# Results for crystals that contain titanium: volume per atom, density of states near the Fermi level and formation energy

This table holds calculated values of volume per atom, density of states near the Fermi level and formation energy for 12 crystals that contain titanium. The calculations used PBEsol and were run in VASP.

| crystal | volume per atom (Å³) | DOS within 0.2 eV of the Fermi level (states/eV per atom) | formation energy (eV/atom) |
|---|---|---|---|
| Zr3TiN4 (Cmmm) | 11.2 | 0.39 | -1.922 |
| TiCu2Au (F-43m) | 14.0 | 0.78 | -0.175 |
| TiSn2 (I4/mcm) | 21.6 | 0.79 | -0.289 |
| ZrTi3N4 (Pm-3m) | 10.1 | 0.41 | -1.888 |
| TiCrO3 (R3c) | 9.7 | 0.53 | -2.510 |
| TiN (WC type) | 9.6 | 0.68 | -1.603 |
| TiWSi4 (Cmmm) | 13.6 | 0.37 | -0.498 |
| Ti6O (P-31m) | 14.8 | 0.75 | -0.866 |
| Ti5VC4 (P-3m1) | 11.7 | 0.42 | -0.701 |
| Ti2W2SiGe (P4mm) | 15.6 | 0.68 | -0.396 |
| Ti6AuIr (Pm-3) | 15.5 | 1.22 | -0.497 |
| BaSrTiNbO6 (P4mm) | 12.8 | 0.20 | -3.131 |

The table shows a tendency for the formation energy to rise along with the volume per atom. An exception appears between BaSrTiNbO6 (volume per atom 12.8 Å³, formation energy -3.131 eV/atom) and TiN (volume per atom 9.6 Å³, formation energy -1.603 eV/atom). The volume per atom is larger for BaSrTiNbO6, but its formation energy is lower. TiCu2Au reaches the highest formation energy in the table (-0.175 eV/atom), while BaSrTiNbO6 has the lowest (-3.131 eV/atom). Crystals that contain oxygen (3 in the table) reach a mean formation energy of -2.169 eV/atom, compared with -0.885 eV/atom for the rest.